For 14 crystals of space group I-42d that contain selenium, the elastic constant C12, Poisson's ratio and lattice parameter c were calculated with PET-OMat-S in UPET and are given in the table.

| crystal | C12 (GPa) | Poisson's ratio | c (Å) |
|---|---|---|---|
| ScCuSe2 | 51.6 | 0.4224 | 11.908 |
| Hg2SeS | 38.7 | 0.3428 | 12.257 |
| NaGaSe2 | 21.1 | 0.3422 | 9.998 |
| GaAgSe2 | 44.8 | 0.3381 | 11.243 |
| InCuSe2 | 45.4 | 0.3315 | 11.801 |
| MgZnSe2 | 41.0 | 0.3146 | 11.697 |
| LiInSe2 | 23.3 | 0.3103 | 11.815 |
| Zn2TeSe | 37.7 | 0.2887 | 11.904 |
| LiGaSe2 | 23.4 | 0.2778 | 11.017 |
| Ga2SiSe | 40.7 | 0.2407 | 11.618 |
| SiSe2 | -2.2 | 0.2200 | 9.077 |
| SnSe2 | -1.0 | 0.2181 | 10.568 |
| HfSe2 | -0.1 | 0.2094 | 10.888 |
| GeSe2 | -1.3 | 0.2062 | 9.529 |

As a tendency, the Poisson's ratio increases with the elastic constant C12. An exception appears when Ga2SiSe is compared with NaGaSe2. With an elastic constant C12 of 40.7 GPa against 21.1 GPa, Ga2SiSe has the higher elastic constant C12, while its Poisson's ratio (0.2407) is lower than that of NaGaSe2 (0.3422). Among these crystals, the Poisson's ratio is highest for ScCuSe2 (0.4224) and lowest for GeSe2 (0.2062).